# Calculated net spin moment per atom, degree of spin polarisation near the Fermi level and density of states near the Fermi level for elemental crystals

We have now calculated the net spin moment per atom, degree of spin polarisation near the Fermi level and density of states near the Fermi level for 9 elemental crystals, using LDA in FLEUR, and the results are collected in the table. The crystal structures were relaxed beforehand with PBEsol.

```
crystal  structure  net moment per atom (μB)  degree of spin polarisation (%)  DOS within 0.2 eV of the Fermi level (states/eV per atom)
Nd             bcc                     3.933                            90.67                                                       7.84
Sm             hcp                     6.279                            88.80                                                      11.73
Co             bcc                     1.675                            81.35                                                       1.59
Tb             hcp                     5.885                            80.86                                                       8.22
Co           Fd-3m                     1.644                            65.19                                                       1.45
Co        P6_3/mmc                     1.537                            56.89                                                       0.99
Ni          I4/mmm                     0.539                            53.58                                                       1.60
Gd             hcp                     7.385                            29.81                                                       2.56
Gd             bcc                     7.489                            22.52                                                       2.70
```

The net spin moment per atom is largest for Gd (bcc) and smallest for Ni, with values of 7.489 μB and 0.539 μB. As a rough rule here, the higher the density of states near the Fermi level, the larger the net spin moment per atom. Nd and Gd (hcp) go against this. The density of states near the Fermi level of Nd is higher (7.84 states/eV per atom versus 2.56 states/eV per atom), but its net spin moment per atom, 3.933 μB, is smaller than the 7.385 μB of Gd (hcp).